Point defects in crystals that contain bismuth: maximum atomic spin moment and distance to the site's neighbours

The table below lists the maximum atomic spin moment and distance to the site's neighbours of 11 point defects in crystals that contain bismuth, all calculated with PBEsol in GPAW 26.7.0.

\begin{tabular}{lrrrr}
\hline
crystal & crystal structure & defect & max. spin moment of an atom (μB) & mean distance to neighbours (Å) \\
\hline
MnBiSbTe4 & – & Sn-doped, sheet, cell of 28 atoms & 3.987 & 3.08 \\
MnBi2Te4 & – & 25\% Sn, sheet & 3.970 & 3.11 \\
BiFeO3 & R3c & Ni-doped, cell of 30 atoms & 3.602 & 2.02 \\
BiSbTe3 & – & Ti-doped, sheet, cell of 20 atoms & 0.615 & 2.82 \\
GeBi2Te4 & – & Ti-doped, sheet, cell of 28 atoms & 0.610 & 2.82 \\
AlBiO3 & R3c & Pb-doped, cell of 40 atoms & 0.209 & 2.24 \\
Sc2BiSbTe6 & – & P-doped, sheet, cell of 20 atoms & 0.175 & 2.54 \\
BiBrO & – & Pb-doped, sheet, cell of 24 atoms & 0.173 & 2.38 \\
Ba3BiN & P6\_3/mmc & 16.7\% Al & 0.164 & 3.93 \\
Bi2Te3 & – & 7.14\% Si, sheet & 0.135 & 2.84 \\
Bi2S3 & – & 4.76\% P, sheet & 0.103 & 2.70 \\
\hline
\end{tabular}

Knowing the maximum atomic spin moment of a crystal here tells you little about its distance to the site's neighbours, since the two show no clear connection.